For 16 crystals of space group I-42d, the lattice parameter a and band gap were calculated with BEEF-vdW using VASP, and the results are given below.

\begin{tabular}{lrr}
\hline
crystal & a (Å) & band gap (eV) \\
\hline
CdPbP2 & 6.11 & 0.00 \\
GaAuS2 & 5.77 & 0.00 \\
CuBiS2 & 5.90 & 0.40 \\
CdGeP2 & 5.84 & 0.62 \\
GaCuS2 & 5.41 & 0.73 \\
Zn2TeSe & 6.00 & 0.97 \\
AgGaS2 & 5.86 & 1.08 \\
AlAgTe2 & 6.49 & 1.11 \\
ScCuS2 & 5.50 & 1.25 \\
CdSiP2 & 5.76 & 1.58 \\
Hf2GeN4 & 7.38 & 1.84 \\
AlAgS2 & 5.82 & 2.05 \\
SnO2 & 5.81 & 2.21 \\
Mg2TeSe & 6.28 & 2.34 \\
LiGaS2 & 5.59 & 3.00 \\
SiO2 & 4.96 & 5.75 \\
\hline
\end{tabular}

No clear connection between the band gap and the lattice parameter a can be seen in this table.